# Work function and density of states near the Fermi level of films that contain ruthenium

Here the work function and density of states near the Fermi level of 17 films that contain ruthenium are shown. Each value was calculated in VASP, with PBEsol as the method.

```
crystal          crystal structure                     film  work function (eV)  DOS within 0.2 eV of the Fermi level (states/eV per atom)
IrRuO4(010)                   Cmmm                   12.6 Å               5.893                                                        0.6
VRuO4(010)                  P2_1/c                    4.8 Å               5.561                                                        0.7
Co3Ni2Ru(110)                 Pmmm                    4.1 Å               5.165                                                        1.5
RuB2(100)                        –  10 Å, Ru at the surface               5.086                                                        0.3
Ru3Re(0001)               P6_3/mmc                    6.4 Å               5.025                                                        0.8
Pt4Ru(001)                       –  14 Å, Pt at the surface               5.020                                                        1.1
Fe5Ru2Si7(110)                   –  14 Å, Ru at the surface               4.960                                                        0.3
NiCu4Ru2(001)                    –   8 Å, Ru at the surface               4.926                                                        1.3
IrRu(11-20)                WC type                    8.1 Å               4.854                                                        1.5
V2RuMo(110)                Heusler                    6.4 Å               4.848                                                        0.8
NiPd2RuGe2(100)             P4/nmm                    3.6 Å               4.816                                                        1.0
Ru2Si(001)                    Pnma                    7.4 Å               4.724                                                        1.0
TiTaRu2(110)                P4/mmm                    6.5 Å               4.679                                                        0.8
Co2Ru(100)                       –   9 Å, Co at the surface               4.615                                                        1.3
TiNbAl2Ru(110)                I4mm                    8.7 Å               4.316                                                        0.7
Al4CuRu(100)                  I422                    5.9 Å               4.268                                                        0.7
Li2RuSb2(010)                 Cmcm                    7.0 Å               3.888                                                        0.4
```

For IrRuO4(010), the work function is largest in the table, at 5.893 eV. For Li2RuSb2(010), it is smallest, at 3.888 eV. No clear relation between density of states near the Fermi level and work function can be seen in this table.